Calculated volume per atom and transverse speed of sound of crystals of three elements

For 10 crystals of three elements we compute the volume per atom and transverse speed of sound with PBEsol, using Quantum ESPRESSO, and collect the results in the table below.

| crystal | structure | volume per atom (Å³) | transverse speed of sound (km/s) |
|---|---|---|---|
| RbAgCl2 | P4/mmm | 27.055 | 1.58 |
| CsBaH3 | cubic perovskite | 26.897 | 1.71 |
| InAlSb2 | P-4m2 | 31.625 | 2.21 |
| BaCO3 | R3m | 14.745 | 2.32 |
| LiZnAs | half-Heusler | 16.975 | 3.02 |
| GeSnO4 | I-4m2 | 12.160 | 3.29 |
| LiScS2 | R-3m | 17.254 | 3.79 |
| Be4TeS3 | P-43m | 15.977 | 4.13 |
| Sc2AlN3 | Cmc2_1 | 12.074 | 4.43 |
| LiNbO3 | cubic perovskite | 12.078 | 4.97 |

Crystals with a larger volume per atom mostly have a lower transverse speed of sound. One exception concerns LiScS2 and BaCO3: LiScS2 has the larger volume per atom, 17.254 Å³ compared with 14.745 Å³, but its transverse speed of sound, 3.79 km/s, is higher than the 2.32 km/s of BaCO3. Likewise, Be4TeS3 reaches a larger volume per atom than GeSnO4 (15.977 Å³ versus 12.160 Å³) and still has a higher transverse speed of sound, with 4.13 km/s against 3.29 km/s. Consider GeSnO4 and LiNbO3. Their volume per atom nearly coincides at 12.160 Å³ and 12.078 Å³, while the transverse speed of sound takes the distinct values 3.29 km/s and 4.97 km/s. For the 3 crystals that contain oxygen, the volume per atom averages 12.994 Å³. The remaining crystals average 21.122 Å³. For the volume per atom, InAlSb2 marks the upper end of the table at 31.625 Å³, and Sc2AlN3 marks the lower end at 12.074 Å³.